**Properties of crystals that contain oxygen: bulk modulus, entropy at 298 K, minimum direct gap and heat capacity at 300 K**

In the following table, 9 crystals that contain oxygen are compared by their bulk modulus, entropy at 298 K, minimum direct gap and heat capacity at 300 K, as calculated with r2SCAN in VASP.

```
crystal,bulk modulus (GPa),entropy at 298 K (J/(K·mol of atoms)),minimum direct gap (eV),isobaric heat capacity at 300 K (J/(K·mol of atoms))
SiO2 (Pa-3),351,8,5.4,14
Al2O3 (R-3c),260,10,7.2,16
TiSi3O8 (Cmmm),288,10,2.2,15
TiSi3O8 (Pmmm),283,10,1.5,15
Si3SnO8 (Cmmm),279,11,4.3,15
GeO2 (Pa-3),282,13,1.8,17
SiO2 (I-42d),23,14,6.5,15
AlGa3O6 (R3),241,14,4.3,18
CdO (P4_2/mnm),91,29,0.2,21
```

Values of the bulk modulus extend from 351 GPa in the case of SiO2 (Pa-3) to 23 GPa in the case of SiO2 (I-42d). A higher entropy at 298 K tends to go with a lower bulk modulus, although the relation is not strict. Compared with Al2O3, GeO2 has a higher entropy at 298 K (13 J/(K·mol of atoms) versus 10 J/(K·mol of atoms)) but a higher bulk modulus (282 GPa versus 260 GPa), contrary to the general pattern.